Results for crystals that contain germanium: mean nearest-neighbour distances

For 13 crystals that contain germanium, the mean nearest-neighbour distances were calculated with PBEsol using VASP, and the results are gathered in the following table. The mean atomic mass requires no calculation, since it is fixed by the chemical formula alone. The calculations do not indicate whether every crystal listed here can be made, and some of them are so far known only on paper.

```
crystal             mean atomic mass (u)  mean nearest-neighbour distance (Å)
W5Ge3 (I4/mcm)                    142.14                               2.5561
Hf8Al3Ge (P422)                   131.79                               2.7652
La3In4Ge (I4/mcm)                 118.58                               3.0131
Pd2Pt2SiGe (Pmmm)                 117.29                               2.4624
CdCu2GeTe4 (Fmm2)                 102.82                               2.5899
Pd2Ge (Pnma)                       95.16                               2.4500
ScZrHf2Si2Ge2 (Pm)                 86.82                               2.6109
GeSn2C (Pm)                        80.52                               2.2128
Si3Ge4Sn3 (Cm)                     73.09                               2.4597
ZrHfSi3Ge (C2)                     71.10                               2.6511
Si3Ge4Sn (Amm2)                    61.69                               2.4225
Co5NiSi3Ge3 (Imm2)                 54.63                               2.4261
Zr3GeO8 (I-42m)                    39.52                               1.9461
```

Of all the crystals listed, La3In4Ge shows the largest mean nearest-neighbour distance (3.0131 Å), while the smallest mean nearest-neighbour distance belongs to Zr3GeO8 (1.9461 Å). Looking across the table, the mean atomic mass is mostly higher where the mean nearest-neighbour distance is larger, even if this does not hold for every pair of crystals. The comparison between ZrHfSi3Ge and Pd2Pt2SiGe does not fit this picture. The mean nearest-neighbour distance of ZrHfSi3Ge is 2.6511 Å, larger than the 2.4624 Å of Pd2Pt2SiGe, but the mean atomic mass of ZrHfSi3Ge is lower, at 71.10 u compared with 117.29 u. Pd2Pt2SiGe and Co5NiSi3Ge3 have nearly the same mean nearest-neighbour distance, 2.4624 Å and 2.4261 Å, yet their values of mean atomic mass differ clearly, at 117.29 u and 54.63 u.